Computed formation energy and density of selected crystals that contain gallium

For this report I calculated the formation energy and density of 16 crystals that contain gallium, using MACE-MPA-0 in MACE 0.3.16, and the results are gathered in the table below. Unlike the other columns, the mean atomic mass comes straight from the formula rather than from the calculations.

```
crystal      structure  formation energy (eV/atom)  mean atomic mass (u)  density (g/cm³)
Ca5Ga2As6         Pbam                      -0.949                    61              4.1
MnGaFePt         F-43m                      -0.303                    94             11.3
Al7GaN8             Cm                      -1.345                    23              3.6
Cr6GaPb           Pm-3                       0.308                    74              9.1
Ga2Ni3Sb2         C2/m                      -0.234                    80              7.7
Ga4GeO8           C2/m                      -1.967                    37              5.4
GaPd4Ge          P-6m2                      -0.512                    95             10.3
ScAlGa3InN6         Cm                      -0.703                    40              5.2
Al2GaInP4         P3m1                      -0.452                    45              3.4
Ga3BAs3N            Cm                      -0.064                    57              5.1
TaNbGa2O8        I-42d                      -2.476                    45              5.9
Ti3Be2Ga         P-3m1                      -0.212                    39              4.7
LaGa2FePt        I-4m2                      -0.599                   106              9.2
Ga4C             Pm-3m                       0.585                    58              6.1
Ga2In5As7          R3m                      -0.254                    88              5.2
Sr2GaSbO6        Fm-3m                      -2.370                    46              6.0
```

There is a general tendency for the density to be higher where the mean atomic mass is higher. Ca5Ga2As6 and Ga4GeO8 are a case where the tendency fails, since Ca5Ga2As6 has the higher mean atomic mass (61 u compared with 37 u) but a density that is lower (4.1 g/cm³ compared with 5.4 g/cm³). It may seem surprising that Ca5Ga2As6 is less dense than Ga4GeO8 when its atoms are heavier. The explanation is that they take up more room, 24.5 Å³ per atom compared with 11.3 Å³, and since density is mean atomic mass over volume per atom, this is enough to give Ca5Ga2As6 the lower density.

It should be remembered that these calculations cannot tell us whether every one of these crystals can be made. Some are known only on paper.